# Density and lattice parameter a of crystals of space group I4/mcm that contain boron

Below are the density and lattice parameter a of 6 crystals of space group I4/mcm that contain boron. The calculations used SevenNet-0 as implemented in SevenNet 0.13.0.

\begin{tabular}{lrr}
\hline
crystal & density (g/cm³) & a (Å) \\
\hline
W2B & 16.756 & 5.59 \\
CaB2C2 & 2.660 & 5.37 \\
PbB2C2 & 6.616 & 5.36 \\
Fe2B & 7.517 & 5.06 \\
Co2B & 8.200 & 4.95 \\
Ni2B & 8.083 & 4.94 \\
\hline
\end{tabular}

The lattice parameter a is largest for W2B, at 5.59 Å, and smallest for Ni2B, at 4.94 Å. The density does not follow the lattice parameter a in any clear way here.